Table of crystals of space group P-3m1 that contain silicon with their lattice parameter a and density

I calculated the lattice parameter a and density for 6 crystals of space group P-3m1 that contain silicon with TPSS, using VASP, and put the results in the table below.

| crystal | a (Å) | density (g/cm³) |
|---|---|---|
| SrAl2Si2 | 4.19 | 2.91 |
| Si2Ge | 3.92 | 3.35 |
| Si2Sn | 3.99 | 4.00 |
| SiGe3 | 4.00 | 4.50 |
| Hf2SiN4 | 3.52 | 7.82 |
| Hf3Nb2SiN6 | 3.10 | 10.59 |

SrAl2Si2 has the largest lattice parameter a in the table (4.19 Å), and Hf3Nb2SiN6 has the smallest lattice parameter a (3.10 Å). Broadly, the crystals with a larger lattice parameter a are the ones with a lower density, though there are exceptions. SiGe3 and Si2Ge go against it. The lattice parameter a of SiGe3 is larger than that of Si2Ge (4.00 Å and 3.92 Å), but the density of SiGe3 is higher: 4.50 g/cm³ compared with 3.35 g/cm³.